Crystals of space group R-3m: elastic constant C44, longitudinal speed of sound and shear modulus

The following table gives the elastic constant C44, longitudinal speed of sound and shear modulus for 15 crystals of space group R-3m. The values are results of MACE-MPA-0 calculations run in MACE 0.3.16.

```
crystal     C44 (GPa)  longitudinal speed of sound (km/s)  shear modulus (GPa)
BaPbO2           3.09                                 2.8                 8.46
SrPbSe2         32.92                                 3.5                24.42
Ga4C            17.40                                 3.5                16.39
Mn2GaTlNi4      43.71                                 4.3                38.33
In2Fe3Mo3       26.23                                 4.4                24.18
MgZnSe2         29.46                                 4.6                31.27
NiCu4           45.83                                 4.9                55.01
MgGa2N2         20.42                                 5.2                45.17
TaNbSi2        159.65                                 5.4                93.07
Fe4Ni           66.77                                 5.9                76.65
LiPO2           19.96                                 6.0                23.15
AlIn4N5         97.04                                 6.4                97.66
Mg6ZnS7         41.01                                 6.6                43.51
Ge3Sn3N8        94.84                                 6.8               101.95
Ti2Nb3N5       180.63                                 8.0               120.68
```

As a rule, though not without exceptions, a higher elastic constant C44 is accompanied by a higher shear modulus. Against this tendency, SrPbSe2 has a higher elastic constant C44 than MgGa2N2 (32.92 GPa and 20.42 GPa) but a lower shear modulus (24.42 GPa and 45.17 GPa). A comparison of group means shows that the 4 crystals that contain nitrogen average 91.37 GPa in shear modulus, and the others 39.49 GPa.